The following table gives density of states near the Fermi level, net spin moment per atom and surface energy for 13 films that contain cobalt. The values were obtained with PBEsol, as implemented in VASP 6.6.1.

```
crystal,crystal structure,film,DOS within 0.2 eV of the Fermi level (states/eV per atom),net moment per atom (μB),surface energy (J/m²)
FeCo4(001),C2/m,10.5 Å,1.06,1.8,2.92
Co6Pd(100),C2/m,11.7 Å,1.18,1.5,2.92
Fe3Co(010),Immm,7.9 Å,0.73,2.4,2.75
Fe3Co2Ni(100),Cmmm,5.7 Å,1.01,2.1,2.62
AlCo2Ni(100),I4/mmm,5.3 Å,1.44,0.8,2.58
AlFe2Co(110),P4/mmm,5.8 Å,1.10,1.5,2.37
CoNi2Cu2(110),I4/mmm,6.9 Å,1.38,0.6,2.31
AlCo2Ir(010),Immm,4.1 Å,1.09,0.8,2.18
CoCu4(100),C2/m,14.6 Å,0.79,0.3,2.05
TaCo2Cu(11-20),P3m1,5.3 Å,1.15,0.6,1.82
MgCo2(10-10),P6_3/mmc,8.2 Å,1.03,0.9,1.77
CoCu2(111),fluorite,12.5 Å,1.64,0.5,1.19
TiCoO3(0001),R-3,9.2 Å,0.69,0.6,0.91
```

As a tendency, the surface energy is higher for the crystals with a larger net spin moment per atom. MgCo2(10-10) and CoNi2Cu2(110) run against this tendency. The net spin moment per atom is 0.9 μB for MgCo2(10-10) and 0.6 μB for CoNi2Cu2(110), but the surface energy of MgCo2(10-10), 1.77 J/m², is lower than that of CoNi2Cu2(110), 2.31 J/m². Among these crystals, the net spin moment per atom is largest for Fe3Co(010), at 2.4 μB, and smallest for CoCu4(100), at 0.3 μB.